**Calculated mean nearest-neighbour distance, surface energy, ionisation energy and minimum direct gap of films with (111) faces**

This table lists the mean nearest-neighbour distance, surface energy, ionisation energy and minimum direct gap of 10 films with (111) faces, which I calculated with PBEsol in Quantum ESPRESSO 7.5.

| crystal | crystal structure | film | mean nearest-neighbour distance (Å) | surface energy (J/m²) | ionisation energy (eV) | minimum direct gap (eV) |
|---|---|---|---|---|---|---|
| Cu2O(111) | Pn-3m | 9.8 Å | 1.83 | 0.9 | 4.863 | 0.581 |
| Mg2Sn(111) | antifluorite | 3.9 Å | 2.86 | 0.6 | 3.694 | 0.817 |
| Mg3P2(111) | Pn-3m | 10.4 Å | 2.53 | 0.5 | 4.360 | 1.317 |
| Rb2SnBr6(111) | Fm-3m | 6.1 Å | 2.82 | 0.1 | 6.383 | 1.684 |
| Rb2Se(111) | antifluorite | 13.8 Å | 3.44 | 0.2 | 3.096 | 1.964 |
| CdF2(111) | fluorite | 12.5 Å | 2.34 | 0.4 | 8.251 | 3.318 |
| PbF2(111) | fluorite | 13.6 Å | 2.47 | 0.2 | 6.573 | 4.279 |
| CaCl2(111) | fluorite | 15.3 Å | 2.86 | 0.2 | 7.281 | 4.913 |
| BaCl2(111) | fluorite | 16.7 Å | 3.12 | 0.2 | 7.127 | 5.549 |
| SrF2(111) | fluorite | 16.6 Å | 2.48 | 0.4 | 7.750 | 6.591 |

The minimum direct gap ranges from 0.581 eV for Cu2O(111) up to 6.591 eV for SrF2(111). Most crystals with a higher ionisation energy also come out with a larger minimum direct gap. Cu2O(111) has a higher ionisation energy than Rb2Se(111) (4.863 eV against 3.096 eV), yet its minimum direct gap is smaller (0.581 eV against 1.964 eV).